# Minimum direct gaps across crystals that contain aluminium

Values for minimum direct gaps of 12 crystals that contain aluminium come from r2SCAN+D3(BJ) calculations run in GPAW. The structures were relaxed with PBE beforehand. The mean atomic mass needs no calculation, just the formula.

```
crystal        structure  mean atomic mass (u)  minimum direct gap (eV)
GaAlAs2             P3m1                  61.6                      1.3
AlN          zinc blende                  20.5                      4.7
Al3BAs4            P-4m2                  48.9                      1.1
AlGa4P5             Imm2                  46.1                      2.1
AlGa2As3            Imm2                  65.2                      1.1
Al2Ga4As3P3         P3m1                  54.2                      1.2
AlGa2As3          P6_3mc                  65.2                      1.0
Ga3AlN4            P-43m                  36.5                      2.7
Al3InAs4           P-4m2                  61.9                      1.6
Al3AsP2           Pmn2_1                  36.3                      1.7
AlIn5P6             P3m1                  65.6                      1.2
AlGa2InO6             R3                  37.7                      3.1
```

The mean atomic mass and the minimum direct gap tend to move in opposite directions: higher mean atomic mass, smaller minimum direct gap. One exception is Al3InAs4. Its mean atomic mass is higher than that of Al3BAs4 (61.9 u vs 48.9 u), but its minimum direct gap is larger (1.6 eV vs 1.1 eV). The largest minimum direct gap belongs to AlN (4.7 eV) and the smallest to AlGa2As3 (P6_3mc) (1.0 eV). Split the table: the 7 crystals that contain arsenic average 1.3 eV in minimum direct gap, the others 2.8 eV.